Crystals of three elements compared by c-axis lattice thermal conductivity at 300 K, density and mean nearest-neighbour distance

Calculations with PET-OMat-S in UPET 0.3.1 supplied the c-axis lattice thermal conductivity at 300 K, density and mean nearest-neighbour distance for the 10 crystals of three elements listed here. The mean atomic mass in the table is not a result of the calculations. It follows directly from the chemical formula.

\begin{tabular}{lrrrr}
\hline
crystal & c-axis lattice thermal conductivity at 300 K (W/(m K)) & mean atomic mass (u) & density (g/cm³) & mean nearest-neighbour distance (Å) \\
\hline
LiBeSb (P6\_3mc) & 13 & 45.90 & 4.5 & 2.56 \\
KYSe2 (R-3m) & 2 & 71.49 & 4.0 & 3.00 \\
KLiS (P4/nmm) & 2 & 26.03 & 2.0 & 2.76 \\
SrMg2Sb2 (P-3m1) & 5 & 75.95 & 4.1 & 3.00 \\
RbBiS2 (R-3m) & 1 & 89.64 & 5.1 & 2.99 \\
GaAlSb2 (R3m) & 27 & 85.06 & 4.7 & 2.69 \\
MgSiN2 (R-3m) & 36 & 20.10 & 3.9 & 2.00 \\
CaSb2O6 (P-31m) & 4 & 42.18 & 5.0 & 2.07 \\
GaAl3As4 (I-42m) & 34 & 56.29 & 4.0 & 2.48 \\
InCuO2 (R-3m) & 27 & 52.59 & 6.1 & 1.94 \\
\hline
\end{tabular}

Of all the entries, MgSiN2 shows the highest c-axis lattice thermal conductivity at 300 K and RbBiS2 the lowest: 36 W/(m K) against 1 W/(m K). A larger mean nearest-neighbour distance usually goes along with a lower c-axis lattice thermal conductivity at 300 K, although the pattern is not strict. The tendency does not hold everywhere. For GaAlSb2, the mean nearest-neighbour distance is 2.69 Å, above the 2.07 Å of CaSb2O6, but the c-axis lattice thermal conductivity at 300 K of GaAlSb2, 27 W/(m K), is higher than that of CaSb2O6, 4 W/(m K).